This table covers lattice parameter a and Young's modulus for 11 crystals of space group P31m that contain nitrogen. The numbers come from calculations. They were run in UPET with PET-OMat-S.

```
crystal        a (Å)  Young's modulus (GPa)
Y3AlIn2N6      6.334                 119.82
AlGa2In9N12    6.032                 157.78
B6AsP2N3       5.066                 353.23
Al2GaB3N6      4.991                 328.50
Sc2Ga3InN6     5.836                 163.12
B6As2PN3       5.135                 288.39
ScIn5N6        6.186                 140.99
GaIn5N6        6.100                 157.90
Sc3Al3In5BN12  5.832                 160.26
Al5GaP2N4      5.881                 191.39
Sc3Al2InN6     5.920                 161.30
```

B6AsP2N3 has the highest Young's modulus in the table, at 353.23 GPa. Y3AlIn2N6 has the lowest, at 119.82 GPa. The Young's modulus tends to go against the lattice parameter a. Crystals whose lattice parameter a is larger mostly have a Young's modulus that is lower. Al5GaP2N4 and Sc3Al3In5BN12 break this trend. Al5GaP2N4 has the larger lattice parameter a of the two, 5.881 Å against 5.832 Å. Yet its Young's modulus is higher: 191.39 GPa against 160.26 GPa. Group the crystals by whether they contain indium. The 7 that do average 151.60 GPa in Young's modulus. The others average 290.38 GPa.

A calculated result says nothing about synthesis. Some of these crystals have only been predicted.